Crystals of space group Amm2 that contain oxygen: density, minimum optical phonon frequency, maximum zone-centre phonon frequency without LO shift and mean nearest-neighbour distance

11 crystals of space group Amm2 that contain oxygen were calculated with SevenNet-0 in SevenNet. The table gives their density, minimum optical phonon frequency, maximum zone-centre phonon frequency without LO shift and mean nearest-neighbour distance.

| crystal | density (g/cm³) | min. optical phonon at Γ (cm⁻¹) | max. phonon at Γ, no LO shift (cm⁻¹) | mean nearest-neighbour distance (Å) |
|---|---|---|---|---|
| CaBe3O4 | 2.77 | -119 | 975.9 | 1.67 |
| Li4TaAlO6 | 4.20 | 140 | 824.2 | 1.89 |
| Li2NbSbO6 | 3.59 | 51 | 858.5 | 1.92 |
| Zr2HfSiO8 | 6.30 | -55 | 791.1 | 1.93 |
| Li2NbBiO6 | 4.40 | -66 | 841.8 | 1.94 |
| Zr2TiSn3O9 | 5.59 | -133 | 718.9 | 2.02 |
| KLiTa2O6 | 6.50 | -181 | 840.9 | 2.03 |
| K2TiWO6 | 5.24 | 81 | 790.6 | 2.04 |
| Sr2TaBiO6 | 6.29 | -77 | 803.2 | 2.08 |
| ScSn2BiO6 | 6.18 | -100 | 580.6 | 2.09 |
| RbNaTa2O6 | 7.17 | 54 | 817.3 | 2.12 |

The density ranges from 2.77 g/cm³ for CaBe3O4 to 7.17 g/cm³ for RbNaTa2O6. The density and the mean nearest-neighbour distance tend to increase together across the table. Zr2HfSiO8 and K2TiWO6 go against this: Zr2HfSiO8 has the higher density (6.30 g/cm³ against 5.24 g/cm³), yet its mean nearest-neighbour distance is smaller, 1.93 Å against 2.04 Å.

Where the phonon table shows a negative frequency, read it as imaginary. The structure in that form is not stable.